# Minimum direct gap, electron affinity and surface energy for a set of films that contain copper

Using PBEsol in VASP 6.6.1, we obtained the minimum direct gap, electron affinity and surface energy of 10 films that contain copper. The table shows them.

```
crystal	crystal structure	film	minimum direct gap (eV)	electron affinity (eV)	surface energy (J/m²)
CuAgSnSe3(010)	Cm	6.2 Å	0.2	4.9	0.36
GaCuSeS(11-20)	P3m1	7.7 Å	0.7	4.4	0.20
CuBiS2(010)	Pnma	3.9 Å	1.0	4.1	0.29
InCuSe2(11-20)	R3m	4.1 Å	1.3	4.0	0.29
InCuTe2(110)	I-42d	8.7 Å	0.8	3.9	0.37
CuCl(110)	zinc blende	5.6 Å	1.7	3.9	-0.02
CuH(11-20)	wurtzite	4.2 Å	0.8	3.8	0.72
AlCuTe2(11-20)	R-3m	4.0 Å	1.9	3.5	0.22
LuCuS2(11-20)	P3m1	3.8 Å	2.0	3.2	0.66
CuSi2N3(110)	Cmc2_1	14.2 Å	2.2	2.5	1.60
```

The minimum direct gap largely runs against the electron affinity. Crystals with a larger electron affinity mostly show a smaller minimum direct gap. An exception is InCuSe2(11-20). Its electron affinity of 4.0 eV is larger than the 3.8 eV of CuH(11-20). Its minimum direct gap of 1.3 eV is larger than the 0.8 eV of CuH(11-20). The minimum direct gap ranges from 0.2 eV for CuAgSnSe3(010) to 2.2 eV for CuSi2N3(110). On average, the minimum direct gap is 0.7 eV for the 3 crystals that contain selenium. For the rest, it is 1.5 eV.